Shear modulus and volume per atom across a set of crystals that contain bismuth

For 14 crystals that contain bismuth, the table gives the shear modulus and volume per atom obtained from PBE+D3(BJ) calculations in CP2K.

```
crystal                   shear modulus (GPa)  volume per atom (Å³)
Sr3BiAs (Pm-3m)                          20.9                 39.68
InBi (zinc blende)                       13.9                 38.98
BiBr3 (C2/m)                              5.6                 35.78
BiSbBr6 (C2)                              5.9                 34.98
Ga2In2Bi3As (R3m)                        15.5                 33.09
BiSb (rock salt)                         28.3                 31.80
BiSb3Te4Se2 (Cm)                         23.6                 30.90
Al4BiSb3 (Pmm2)                          29.0                 29.86
Sr3BiN (Pm-3m)                           39.0                 28.51
BiSbSe3 (C2/m)                           26.0                 27.42
BiSbS3 (R3m)                             27.7                 24.47
CsBiO2 (R-3m)                            36.1                 20.52
Bi2SO2 (I4/mmm)                          22.3                 17.90
KBiO3 (cubic perovskite)                 66.5                 15.81
```

Among these crystals, KBiO3 has the highest shear modulus, at 66.5 GPa, while BiBr3 has the lowest, at 5.6 GPa. Crystals with a higher shear modulus mostly have a smaller volume per atom. Compare Al4BiSb3 and Bi2SO2. Although the shear modulus of Al4BiSb3 is higher (29.0 GPa against 22.3 GPa), its volume per atom (29.86 Å³) is larger than the 17.90 Å³ of Bi2SO2. On average, the shear modulus is 41.6 GPa for the 3 crystals that contain oxygen and 21.4 GPa for the rest.